### A table of shear modulus and volume per atom for crystals of three elements

The following table gives 10 crystals of three elements together with their shear modulus and volume per atom, as obtained from MEAM calculations run in LAMMPS 22 Jul 2025.

```
crystal    structure  shear modulus (GPa)  volume per atom (Å³)
FeCoNi6         Pmm2                   85                  11.1
Mn2FeNi9        Cmmm                   76                  11.3
MnFeNi6         Pmm2                   75                  11.3
MnFe4Co3        Cmm2                   68                  11.5
Fe3Co2Ni      P4/mmm                   66                  11.6
CrFeNi2         Pmmm                   63                  11.4
Ti3Al2Ni3         Pm                   62                  13.8
Mn2CoNi         Pmmm                   62                  11.5
MnFeCo2         Imm2                   52                  11.5
Al6CoNi2       P-31m                   40                  14.2
```

- The volume per atom is largest for Al6CoNi2 (14.2 Å³) and smallest for FeCoNi6 (11.1 Å³).
- If you sort the table by volume per atom, you will find that a larger volume per atom generally means a lower shear modulus.
- One exception is worth pointing out: MnFe4Co3 has a larger volume per atom than CrFeNi2 (11.5 Å³ against 11.4 Å³), but its shear modulus is higher, 68 GPa compared with 63 GPa.